### Calculated Debye temperature and elastic constant C12 of crystals of three elements

The values in the table were not taken from experiment but calculated with PBEsol in the unnamed plane-wave code: they gave the Debye temperature and elastic constant C12 of 14 crystals of three elements.

```
crystal,structure,elastic Debye temperature (K),C12 (GPa)
KGdTe2,R-3m,181.21,15.2
AlIn6Sb7,R3,198.86,30.1
MgCd2O3,P3m1,265.37,87.5
ScTl3C3,P6_3/mmc,272.55,102.5
ZnSiSb2,I-42d,274.80,41.4
MgCdO2,P4/nmm,484.01,94.8
Ti6SiGe2,P-62m,516.13,90.6
SrTiO3,R3m,535.54,107.1
WMoN2,P-6m2,570.45,202.1
TiVN,P4/nmm,729.17,187.3
MoSi3C4,P3m1,852.08,135.8
Si4SnC5,P3m1,871.11,98.6
VMoN2,P-6m2,872.81,179.5
Ti3CN2,P-3m1,964.62,146.5
```

- At one end of the range stood Ti3CN2, with a Debye temperature of 964.62 K, the highest Debye temperature in the table. At the other end stood KGdTe2, with 181.21 K.
- On the whole, the Debye temperature was higher where the elastic constant C12 was higher.
- Comparing ScTl3C3 with Ti6SiGe2 gave a counterexample. The elastic constant C12 of ScTl3C3, 102.5 GPa, was higher than that of Ti6SiGe2, 90.6 GPa, whereas its Debye temperature, 272.55 K, was lower than the 516.13 K found for Ti6SiGe2.
- We split the table into the 4 crystals that contain nitrogen and the others. The mean Debye temperature was 784.26 K for the first group and 445.17 K for the second.